## Minimum direct gap, mean nearest-neighbour distance and formation energy of crystals of two elements

For 9 crystals of two elements we calculated the minimum direct gap, mean nearest-neighbour distance and formation energy with MS-B86bl, using VASP. The results are collected in the table below.

```json
[
  {"crystal": "SiC (P3m1)", "minimum direct gap (eV)": 3.045, "mean nearest-neighbour distance (Å)": 1.8936, "formation energy (eV/atom)": -0.28},
  {"crystal": "GaP (wurtzite)", "minimum direct gap (eV)": 1.646, "mean nearest-neighbour distance (Å)": 2.3720, "formation energy (eV/atom)": -0.40},
  {"crystal": "SrS3 (Aea2)", "minimum direct gap (eV)": 1.672, "mean nearest-neighbour distance (Å)": 2.3236, "formation energy (eV/atom)": -1.02},
  {"crystal": "CaBr2 (fluorite)", "minimum direct gap (eV)": 4.600, "mean nearest-neighbour distance (Å)": 3.1418, "formation energy (eV/atom)": -1.99},
  {"crystal": "SiSn (P3m1)", "minimum direct gap (eV)": 0.630, "mean nearest-neighbour distance (Å)": 2.6143, "formation energy (eV/atom)": 0.19},
  {"crystal": "GaP (zinc blende)", "minimum direct gap (eV)": 2.152, "mean nearest-neighbour distance (Å)": 2.3706, "formation energy (eV/atom)": -0.41},
  {"crystal": "SiGe (P3m1)", "minimum direct gap (eV)": 1.076, "mean nearest-neighbour distance (Å)": 2.4043, "formation energy (eV/atom)": 0.03},
  {"crystal": "CdBr2 (fluorite)", "minimum direct gap (eV)": 1.551, "mean nearest-neighbour distance (Å)": 3.0455, "formation energy (eV/atom)": -0.49},
  {"crystal": "BaBr2 (fluorite)", "minimum direct gap (eV)": 5.407, "mean nearest-neighbour distance (Å)": 3.3996, "formation energy (eV/atom)": -2.32}
]
```

Of the crystals listed, BaBr2 has the largest minimum direct gap (5.407 eV) and SiSn has the smallest minimum direct gap (0.630 eV). The table shows an inverse tendency between formation energy and minimum direct gap. A higher formation energy mostly comes with a smaller minimum direct gap. When SiC and CdBr2 are compared, the tendency is reversed: SiC has the higher formation energy, -0.28 eV/atom against -0.49 eV/atom, yet its minimum direct gap is larger, 3.045 eV against 1.551 eV.